# Results for films with (100) faces: ionisation energy, electron affinity and mean nearest-neighbour distance

The unnamed code was used to calculate ionisation energy, electron affinity and mean nearest-neighbour distance at the r2SCAN level for 9 films with (100) faces, and the table reports the values obtained.

| crystal | crystal structure | film | ionisation energy (eV) | electron affinity (eV) | mean nearest-neighbour distance (Å) |
|---|---|---|---|---|---|
| Ca2SnO4(100) | Pbam | 8.6 Å | 5.8 | 3.7 | 2.12 |
| Sr5TeSe4(100) | I4/m | 14.9 Å | 4.6 | 2.1 | 3.07 |
| TaVO5(100) | Pmn2_1 | 3.8 Å | 7.2 | 4.6 | 1.75 |
| LiLaTiO4(100) | P4/nmm | 3.8 Å | 6.1 | 2.1 | 1.98 |
| MgZn2Te3(100) | Imm2 | 8.7 Å | 5.7 | 3.1 | 2.63 |
| V2O5(100) | Pmmn | 5.3 Å | 8.7 | 5.8 | 1.66 |
| Sr2GaSbO6(100) | I4/m | 8.3 Å | 6.2 | 4.5 | 2.02 |
| CdSn2O3(100) | C2/m | 9.1 Å | 4.6 | 2.8 | 2.13 |
| Sc3Al2N5(100) | C2/m | 13.9 Å | 4.6 | 3.3 | 2.03 |

Of all entries, Sr5TeSe4(100) has the largest mean nearest-neighbour distance, 3.07 Å, and V2O5(100) the smallest, 1.66 Å. In general, where the ionisation energy is higher, the mean nearest-neighbour distance is smaller. Compare MgZn2Te3(100) (ionisation energy 5.7 eV, mean nearest-neighbour distance 2.63 Å) with Sc3Al2N5(100) (ionisation energy 4.6 eV, mean nearest-neighbour distance 2.03 Å). Here the crystal with the higher ionisation energy has the larger mean nearest-neighbour distance.